The minimum optical phonon frequency, formation energy and mean nearest-neighbour distance of 9 crystals of two elements were obtained from PET-OMAD-S calculations run in UPET 0.3.1, and the results are tabulated here.

| crystal | min. optical phonon at Γ (cm⁻¹) | formation energy (eV/atom) | mean nearest-neighbour distance (Å) |
|---|---|---|---|
| Si5C3 (Amm2) | 135.4 | 0.46 | 1.844 |
| B2Te5 (I4/m) | 78.8 | 0.24 | 2.389 |
| TaSi2 (P6_222) | 116.5 | −0.58 | 2.565 |
| NbGe2 (Cmcm) | 66.6 | −0.30 | 2.627 |
| Al2Mo (Fmmm) | 94.7 | −0.06 | 2.666 |
| Nb3Al8 (C2/m) | 130.0 | −0.36 | 2.699 |
| CaCl2 (Pbcn) | 44.0 | −2.45 | 2.712 |
| Au5Sb (R32) | −28.4 | 0.03 | 2.895 |
| K3P (P6_3/mmc) | 56.9 | −0.22 | 3.262 |

Where the minimum optical phonon frequency was higher, the mean nearest-neighbour distance was usually smaller. The tendency did not hold for Nb3Al8 and B2Te5. Nb3Al8 had a minimum optical phonon frequency of 130.0 cm⁻¹ and a mean nearest-neighbour distance of 2.699 Å, while B2Te5 had 78.8 cm⁻¹ and 2.389 Å, so the higher minimum optical phonon frequency came with the larger mean nearest-neighbour distance. In the table of phonon frequencies, a negative value was used to record an imaginary frequency, which showed that the structure in this form was not stable.